## Films with (10-10) faces compared by mean nearest-neighbour distance and surface energy

Using MACE 0.3.16 with MACE-MPA-0, we obtained the mean nearest-neighbour distance and surface energy of 10 films with (10-10) faces, listed in the table below.

| crystal | crystal structure | film | mean nearest-neighbour distance (Å) | surface energy (J/m²) |
|---|---|---|---|---|
| Pb(10-10) | hcp | 17.9 Å | 3.46 | 0.273 |
| Hf(10-10) | hcp | 11.1 Å | 3.06 | 1.833 |
| MgAl(10-10) | R-3m | 5.3 Å | 2.85 | 0.709 |
| CrPtSb2(10-10) | P-3m1 | 3.6 Å | 2.71 | 0.669 |
| Ti3Al2Mo(10-10) | P-3m1 | 15.4 Å | 2.68 | 1.979 |
| Cu3AuSn4(10-10) | P-3m1 | 10.8 Å | 2.63 | 0.582 |
| TiCoSi(10-10) | P-62m | 10.4 Å | 2.41 | 2.697 |
| CuCl(10-10) | wurtzite | 6.6 Å | 2.28 | 0.010 |
| MoN(10-10) | P6_3/mmc | 4.9 Å | 2.08 | 1.630 |
| InCuO2(10-10) | R-3m | 5.8 Å | 1.89 | 1.117 |

In these data, the surface energy does not follow the mean nearest-neighbour distance in any clear way.